Mean nearest-neighbour distance, formation energy and density in crystals that contain tantalum

Here we collect the mean nearest-neighbour distance, formation energy and density of 10 crystals that contain tantalum. The values come from calculations with PBEsol, run in the unnamed plane-wave code. The mean atomic mass is set by the formula of each crystal. The calculations do not affect it.

```
crystal      structure  mean nearest-neighbour distance (Å)  mean atomic mass (u)  formation energy (eV/atom)  density (g/cm³)
HfTa3Se3O5        Pmm2                                2.152                    87                       -1.94             9.17
TiTaNbC3          I4mm                                2.161                    60                       -0.79             9.29
TaVS5             Cmmm                                2.233                    56                       -0.41             3.00
TaWSiC            Pmm2                                2.298                   101                       -0.09            12.58
TiTa2NbCo8        P3m1                                2.458                    81                       -0.26            11.13
Ta4Cu3          P6/mmm                                2.553                   131                        0.02            14.58
Ta2NbSi2Ge4       C222                                2.602                    89                       -0.43             9.65
ZrTaGe2         P4/mmm                                2.640                   104                       -0.37             9.35
TaPd8           I4/mmm                                2.709                   115                       -0.34            12.95
TaW7              C2/m                                2.732                   183                       -0.06            19.19
```

The density tends to follow the formation energy. When the formation energy is higher, the density is mostly higher. TaVS5 and TiTaNbC3 go against this trend. TaVS5 has the higher formation energy of the two, -0.41 eV/atom against -0.79 eV/atom. Yet its density is lower: 3.00 g/cm³ against 9.29 g/cm³. The formation energy ranges from -1.94 eV/atom for HfTa3Se3O5 to 0.02 eV/atom for Ta4Cu3.